### Volume per atom and density for a set of crystals that contain lanthanum

This table summarizes volume per atom and density of 15 crystals that contain lanthanum, as computed at the PBE level with Quantum ESPRESSO. Mean atomic masses follow directly from the chemical formulae and were not computed.

```
crystal                     volume per atom (Å³)  mean atomic mass (u)  density (g/cm³)
LaB5C (P4mm)                               9.793                 29.28             4.96
LaAl2BiO6 (P4_2/mcm)                      11.118                 49.78             7.44
La2TiMoN4 (P-6m2)                         13.041                 59.71             7.60
KLaZrTiO6 (P2/m)                          13.268                 41.31             5.17
La4Hf3TiO14 (R-3m)                        14.110                 61.95             7.29
BaSrLaRuO6 (R3)                           15.583                 56.09             5.98
LaYN2 (C2/m)                              16.784                 63.96             6.33
LaRuSi3 (I4mm)                            18.237                 64.85             5.90
LaFeS3 (cubic perovskite)                 19.320                 58.19             5.00
LaSbSe2O (P4/nmm)                         24.710                 86.92             5.84
CaLa4HgSe8 (I-4)                          26.853                102.01             6.31
La2SeS (P4/mmm)                           26.985                 97.21             5.98
La2AgIrSb2 (R3m)                          27.982                136.91             8.12
LaFeTe3 (cubic perovskite)                28.642                115.51             6.70
Cs2LiLaCl6 (Fm-3m)                        31.878                 62.44             3.25
```

Among all entries, Cs2LiLaCl6 has the largest volume per atom at 31.878 Å³, while LaB5C has the smallest at 9.793 Å³. Where the volume per atom is larger, the mean atomic mass is usually higher too.

This does not hold for Cs2LiLaCl6 and CaLa4HgSe8: Cs2LiLaCl6 has the larger volume per atom (31.878 Å³ against 26.853 Å³), but its mean atomic mass is lower (62.44 u against 102.01 u). A mean volume per atom of 13.473 Å³ is found for the 3 crystals that contain titanium. The remaining crystals average 21.490 Å³.